Calculated values only: mean nearest-neighbour distance, density, minimum direct gap and effective electron mass of 9 crystals of space group P4/mmm, obtained with GPAW 26.7.0 at the r2SCAN+D3(BJ) level.

| crystal | mean nearest-neighbour distance (Å) | density (g/cm³) | minimum direct gap (eV) | electron mass (mₑ) |
|---|---|---|---|---|
| CsSnI2Br | 3.249 | 4.344 | 0.36 | 0.073 |
| CsGeI2Br | 3.100 | 4.613 | 0.49 | 0.085 |
| CsPbI2Br | 3.306 | 4.756 | 1.62 | 0.176 |
| Na4SeS | 2.836 | 2.353 | 2.89 | 0.287 |
| K2CdH2Br2 | 2.577 | 3.367 | 3.33 | 0.484 |
| K2CaH2Br2 | 2.692 | 2.348 | 4.04 | 0.825 |
| Rb2CaH2Cl2 | 2.673 | 2.415 | 4.22 | 0.900 |
| Cs2CdCl2F2 | 2.630 | 4.076 | 4.54 | 0.487 |
| CsNaF2 | 2.785 | 3.688 | 4.92 | 0.534 |

At 0.900 mₑ, the effective electron mass of Rb2CaH2Cl2 is the largest in the set, while CsSnI2Br sits at the bottom with 0.073 mₑ. Sorting by minimum direct gap puts the crystals roughly, but not strictly, in order of rising effective electron mass. Cs2CdCl2F2 and K2CaH2Br2 go against this: Cs2CdCl2F2 has the larger minimum direct gap (4.54 eV against 4.04 eV), yet its effective electron mass is smaller, 0.487 mₑ against 0.825 mₑ. CsNaF2 is a further exception: its minimum direct gap of 4.92 eV is larger than the 4.22 eV of Rb2CaH2Cl2, yet its effective electron mass, 0.534 mₑ, is smaller than that of Rb2CaH2Cl2 (0.900 mₑ). The 3 crystals that contain iodine have a mean effective electron mass of 0.111 mₑ. The others average 0.586 mₑ.